### Volume per atom and density for a set of crystals of two elements

Here we consider 8 crystals of two elements and report their volume per atom and density, which were calculated at the PBE+SOC level with the unnamed code.

```
crystal,volume per atom (Å³),density (g/cm³)
WC (WC type),10.5,15.5
HfN (rock salt),11.7,13.6
NbAs (rock salt),18.4,7.6
GaAs (Imm2),19.4,6.2
AlSn (WC type),25.2,4.8
InP (zinc blende),26.5,4.6
TlCl (CsCl type),29.6,6.7
CdTe (zinc blende),36.3,5.5
```

The density ranges from 4.6 g/cm³ for InP to 15.5 g/cm³ for WC. In most cases, a crystal with a higher density than another has a smaller volume per atom. An example of an exception is provided by TlCl and AlSn. The density is higher for TlCl (6.7 g/cm³) than for AlSn (4.8 g/cm³), but the volume per atom is larger for TlCl, at 29.6 Å³ against 25.2 Å³. Comparing TlCl with AlSn, the larger volume per atom of TlCl would by itself lower its density. Its mean atomic mass of 120 u, however, exceeds the 73 u of AlSn, and since density is the ratio of the two, TlCl ends up the denser.